### A table of crystals of space group Immm that contain silicon and their lattice parameter a, formation energy and maximum atomic spin moment

VASP was used to compute the lattice parameter a, formation energy and maximum atomic spin moment of 10 crystals of space group Immm that contain silicon with PBE+U. The table collects the results. No calculation went into the mean atomic mass. The formula determines it.

| crystal | a (Å) | formation energy (eV/atom) | max. spin moment of an atom (μB) | mean atomic mass (u) |
|---|---|---|---|---|
| Eu2LuRh3Si8 | 4.18 | -0.52 | 6.7 | 72.3 |
| Eu3Pd4Si2Ge2 | 4.30 | -0.73 | 6.7 | 98.5 |
| Eu3Zn4Si4 | 4.25 | -0.41 | 6.7 | 75.4 |
| GdNi10Si2 | 4.77 | -0.38 | 6.9 | 61.6 |
| GdRuSiGe | 4.09 | -0.66 | 6.9 | 89.8 |
| Gd3Ni6Si4P2 | 3.96 | -0.89 | 6.9 | 66.5 |
| GdAuSi2 | 4.36 | -0.53 | 6.9 | 102.6 |
| Gd3Ni4Si2P2 | 3.95 | -0.97 | 6.9 | 75.0 |
| Gd3Ni4Si4 | 4.08 | -0.71 | 6.9 | 74.4 |
| GdFe10Si2 | 4.73 | -0.23 | 7.0 | 59.4 |

Crystals with a higher formation energy mostly have a larger lattice parameter a as well. The rule is not strict, though. Eu2LuRh3Si8 and Eu3Pd4Si2Ge2 go against the trend. The formation energy is -0.52 eV/atom for Eu2LuRh3Si8 and -0.73 eV/atom for Eu3Pd4Si2Ge2. But the lattice parameter a is 4.18 Å for Eu2LuRh3Si8 and 4.30 Å for Eu3Pd4Si2Ge2, so it is smaller for Eu2LuRh3Si8. Split the table in two. The 4 crystals that contain nickel average -0.74 eV/atom in formation energy, the rest -0.51 eV/atom. At the top for formation energy stands GdFe10Si2, with -0.23 eV/atom. At the bottom stands Gd3Ni4Si2P2, with -0.97 eV/atom.